Table: change in volume per atom and density of states near the Fermi level for point defects in crystals that contain carbon

This page gives calculated change in volume per atom and density of states near the Fermi level for 13 point defects in crystals that contain carbon. The calculations were done in VASP at the r2SCAN level.

| crystal | crystal structure | defect | change in volume (%) | DOS within 0.4 eV of the Fermi level (states/eV per atom) |
|---|---|---|---|---|
| SiSn2C | P-4m2 | Ga-doped, cell of 32 atoms | -1.7 | 0.19 |
| Si4C | I-4m2 | 12.5% Sb | 6.9 | 0.19 |
| Ti4WC5 | R-3m | 8.33% Nb | 0.8 | 0.24 |
| HfTi2C3 | P-3m1 | Na-doped, cell of 24 atoms | 0.4 | 0.26 |
| WSiC2 | P3m1 | 25% In | 3.7 | 0.28 |
| GePb2C | R3m | 14.3% N | 0.5 | 0.29 |
| Nb3AlCN3 | Pmm2 | B-doped, cell of 32 atoms | 0.9 | 0.31 |
| Ti5Al2C3 | R-3m | 16.7% In | 1.2 | 0.33 |
| Zr2Al4C5 | R-3m | 25% Cd | 6.6 | 0.33 |
| TiTa7Al2C6 | P3m1 | 16.7% N | -0.4 | 0.35 |
| Zr3W3C5 | Cm | 11.1% Hf | -0.3 | 0.35 |
| Nb2PC | P6_3/mmc | Br-doped, cell of 32 atoms | 1.6 | 0.36 |
| Ta3NbC2 | P2/m | 25% B | 1.4 | 0.41 |

The largest change in volume per atom in the table belongs to Si4C with 12.5% Sb (6.9 %), the smallest change in volume per atom to Ga-doped SiSn2C (-1.7 %). The density of states near the Fermi level and the change in volume per atom show no obvious trend against each other in this set.